Crystals of two elements: calculated densities of states near the Fermi level

For 10 crystals of two elements I calculated the densities of states near the Fermi level with r2SCAN+D4, running the calculations in VASP. The results are in the table that follows. The geometries were fixed in advance by a relaxation with PBEsol, and these calculations used them as they were. The mean atomic mass is not a result of the calculations. It follows from the formula.

\begin{tabular}{lrrr}
\hline
crystal & structure & DOS within 0.2 eV of the Fermi level (states/eV per atom) & mean atomic mass (u) \\
\hline
AuBr & Cmcm & 0.177 & 138 \\
La8Te & P-62m & 1.364 & 138 \\
NaHg & Cmcm & 0.360 & 112 \\
CaSb2 & Cmcm & 0.298 & 95 \\
Cu3Te2 & P4mm & 0.374 & 89 \\
Al5Ag3 & Amm2 & 0.319 & 57 \\
Li2Br3 & R-3c & 1.021 & 51 \\
ZnAl2 & CdI2 type & 0.324 & 40 \\
SrAl4 & I4/mmm & 0.234 & 39 \\
CaN2 & I4/mmm & 0.426 & 23 \\
\hline
\end{tabular}

I find the highest density of states near the Fermi level for La8Te, 1.364 states/eV per atom, and the lowest for AuBr, 0.177 states/eV per atom. If I sort the crystals by mean atomic mass, the densities of states near the Fermi level show no clear pattern along the list.